## A comparison of formation energies in crystals that contain indium

Using SIESTA with PBEsol, the formation energies were calculated for 8 crystals that contain indium, and the results are collected in the table below. The column with the mean atomic mass follows from the formula alone and is not a calculated result.

```
crystal,structure,mean atomic mass (u),formation energy (eV/atom)
ScAl2InO6,R32,30.97,-2.91
Y2AlInN4,P3m1,46.96,-1.22
Al2InNi3,P-3m1,57.48,-0.42
LiIn,Fd-3m,60.88,-0.31
Ca3In2Sb4,Pnnm,92.99,-0.69
Y2In3Cd3,P-6m2,107.44,-0.09
GaIn2BiSb2,Imm2,125.31,-0.02
RbIn2Au4,I4/mcm,157.57,-0.22
```

As a rough trend, the formation energy is higher for crystals whose mean atomic mass is higher. An exception is Ca3In2Sb4: its mean atomic mass is higher than that of Al2InNi3 (92.99 u against 57.48 u), yet its formation energy is lower (-0.69 eV/atom against -0.42 eV/atom).